The table lists the minimum optical phonon frequency, mean nearest-neighbour distance, density and maximum zone-centre phonon frequency without LO shift of 12 crystals of space group P6/mmm, calculated with SevenNet-0 in SevenNet.

| crystal | min. optical phonon at Γ (cm⁻¹) | mean nearest-neighbour distance (Å) | density (g/cm³) | max. phonon at Γ, no LO shift (cm⁻¹) |
|---|---|---|---|---|
| ThNi2H2 | -186.3 | 1.9134 | 10.2 | 777.4 |
| Li3N | -133.6 | 2.0260 | 1.3 | 789.3 |
| NaPt3C | -141.8 | 2.3102 | 13.7 | 483.1 |
| Li3P | 93.5 | 2.4929 | 1.0 | 475.1 |
| Mn3CdGe2 | 45.5 | 2.5133 | 7.1 | 294.2 |
| Li3As | 72.3 | 2.5373 | 1.8 | 450.8 |
| SrGdCu10 | 54.3 | 2.5875 | 7.8 | 270.2 |
| LiGa2 | 68.5 | 2.6927 | 4.8 | 143.0 |
| CaPd5 | -35.4 | 2.7622 | 8.5 | 251.7 |
| ScRe6Sn6 | -77.7 | 2.8076 | 12.5 | 227.0 |
| BaGa2 | 51.4 | 2.9314 | 5.2 | 148.2 |
| CaLi5 | 90.2 | 2.9809 | 0.9 | 314.5 |

A higher minimum optical phonon frequency tends to go with a lower density, although not in every case. Take SrGdCu10 and Li3N. The minimum optical phonon frequency of SrGdCu10 is higher, 54.3 cm⁻¹ against -133.6 cm⁻¹, but its density, 7.8 g/cm³, is higher than that of Li3N, 1.3 g/cm³. Of all entries, the highest density belongs to NaPt3C (13.7 g/cm³) and the lowest density to CaLi5 (0.9 g/cm³). A negative entry in the phonon table stands for an imaginary frequency. Such a frequency means that the structure, in this form, is not stable.